The table below gives calculated values of the volume per atom and density for 12 crystals of space group Pmm2. All calculations used PET-OMat-S as implemented in UPET 0.3.1.

| crystal | volume per atom (Å³) | density (g/cm³) |
|---|---|---|
| Al2Ga2AsP3 | 21.5 | 3.5 |
| AlGaIn2P4 | 23.5 | 4.0 |
| Ga2In2Sb3As | 31.5 | 5.3 |
| Ti2Al5W | 15.7 | 5.5 |
| YHfTi2 | 22.2 | 6.8 |
| Ba2HfTiO6 | 14.2 | 7.0 |
| Fe2CoNi | 11.4 | 8.3 |
| TaWMo2P4 | 14.9 | 9.5 |
| ZrHfMo2N4 | 10.8 | 9.9 |
| Cu3Ag3Bi2 | 19.0 | 10.2 |
| Ni3Ru5 | 12.8 | 11.0 |
| CoRu3 | 13.0 | 11.6 |

Ga2In2Sb3As shows the largest volume per atom in the set, 31.5 Å³, and ZrHfMo2N4 the smallest, 10.8 Å³. Crystals with a higher density tend to have a smaller volume per atom.

One departure from this trend involves Cu3Ag3Bi2 and Ba2HfTiO6: although the density of Cu3Ag3Bi2 is higher (10.2 g/cm³ versus 7.0 g/cm³), its volume per atom, 19.0 Å³, is larger than that of Ba2HfTiO6, 14.2 Å³. Heavier atoms on average (116.5 u against 59.7 u) make Cu3Ag3Bi2 the denser of the two, although its volume per atom is larger than that of Ba2HfTiO6. This follows from density being the mean atomic mass over the volume per atom.